### Crystals that contain oxygen: mean nearest-neighbour distance and band gap

This covers 9 crystals that contain oxygen. The mean nearest-neighbour distance and band gap in the table were all obtained from PBEsol+U calculations in VASP.

```
crystal	mean nearest-neighbour distance (Å)	band gap (eV)
SiO2 (Fd-3m)	1.61	5.5
CaSO4 (F-43m)	1.60	5.2
TiSiO4 (F-43m)	1.66	4.2
LuAl2BiO6 (P4/mmm)	2.00	2.9
SiGeO4 (Cmmm)	1.81	2.8
NaCuO2 (C2/m)	1.95	1.0
MoO2 (rutile)	1.95	0.0
TiIrO4 (P2_1/c)	1.96	0.0
VRuO4 (Cmmm)	1.91	0.0
```

Going up in mean nearest-neighbour distance, the band gap mostly goes down: a larger mean nearest-neighbour distance tends to come with a smaller band gap. LuAl2BiO6 and VRuO4 go against it. The mean nearest-neighbour distance of LuAl2BiO6 is larger than that of VRuO4 (2.00 Å and 1.91 Å), but the band gap of LuAl2BiO6 is larger: 2.9 eV compared with 0.0 eV. The mean band gap is 4.2 eV among the 3 crystals that contain silicon and 1.5 eV among the remaining ones.